For 11 crystals that contain nitrogen, the table gives the shear modulus and Drude plasma energy as we calculate them with r2SCAN, using the unnamed plane-wave code.

```
crystal           shear modulus (GPa)  Drude plasma energy (eV)
Hf2NbC2N (P3m1)                 190.1                      4.52
TaWMoN3 (P3m1)                  181.7                      5.35
HfTi2C2N (I4mm)                 202.8                      5.06
HfTi3N2 (Amm2)                  115.0                      3.77
TiMoN (R3m)                      62.1                      4.44
Ti2Mo2CN (I-4m2)                 81.1                      3.41
Hf2TaC2N (P-3m1)                200.2                      5.57
Ti2N (rutile)                   121.8                      3.91
TiTaCN (P4/mmm)                 206.3                      7.70
HfNb2CN2 (P-3m1)                167.9                      6.94
HfTi2CN2 (P-3m1)                185.3                      5.79
```

Ti2Mo2CN gives the lowest Drude plasma energy we find in this table, 3.41 eV, while TiTaCN gives the highest Drude plasma energy, 7.70 eV. Crystals with a higher Drude plasma energy mostly have a higher shear modulus as well. The tendency does not hold for HfNb2CN2 and HfTi2C2N. Although HfNb2CN2 has the higher Drude plasma energy of the two, 6.94 eV against 5.06 eV, its shear modulus of 167.9 GPa is lower than the 202.8 GPa of HfTi2C2N. The 3 crystals that contain tantalum have a mean Drude plasma energy of 6.21 eV, the others one of 4.73 eV.

These calculations leave open whether every crystal here can be made. Some of them exist only on paper.